## Calculated density and volume per atom of crystals of space group R-3m

For 12 crystals of space group R-3m, the table gives the density and volume per atom. These are calculated values, obtained with PET-OMat-S in UPET. The mean atomic mass is not a result of the calculations. It follows directly from the formula of each crystal.

| crystal | density (g/cm³) | volume per atom (Å³) | mean atomic mass (u) |
|---|---|---|---|
| In | 6.888 | 27.7 | 114.82 |
| Pb5SeS4 | 7.472 | 27.6 | 124.32 |
| GeSb2Te2Se2 | 6.306 | 27.4 | 104.18 |
| Ga2TeS | 5.579 | 22.3 | 74.78 |
| Li2ScNbRh4 | 7.961 | 14.7 | 70.42 |
| CrIn2FeCu4 | 8.384 | 14.6 | 73.96 |
| Ta2N | 15.466 | 13.5 | 125.30 |
| Al4CoNiRu2 | 6.998 | 12.7 | 53.46 |
| Li4NCl | 1.685 | 12.7 | 12.87 |
| Ta3W2C5 | 14.742 | 10.9 | 97.06 |
| MgMnO2 | 4.373 | 10.6 | 27.81 |
| Ga3AlN4 | 6.434 | 9.4 | 36.52 |

On the whole, the volume per atom is larger where the mean atomic mass is higher, although this is a tendency and not a strict rule. Ta2N and GeSb2Te2Se2 go against this. Although Ta2N has the higher mean atomic mass of the two (125.30 u and 104.18 u), its volume per atom of 13.5 Å³ is smaller than the 27.4 Å³ of GeSb2Te2Se2. The mean atomic mass hardly differs between Pb5SeS4 (124.32 u) and Ta2N (125.30 u). Their volumes per atom, however, are quite different, 27.6 Å³ against 13.5 Å³.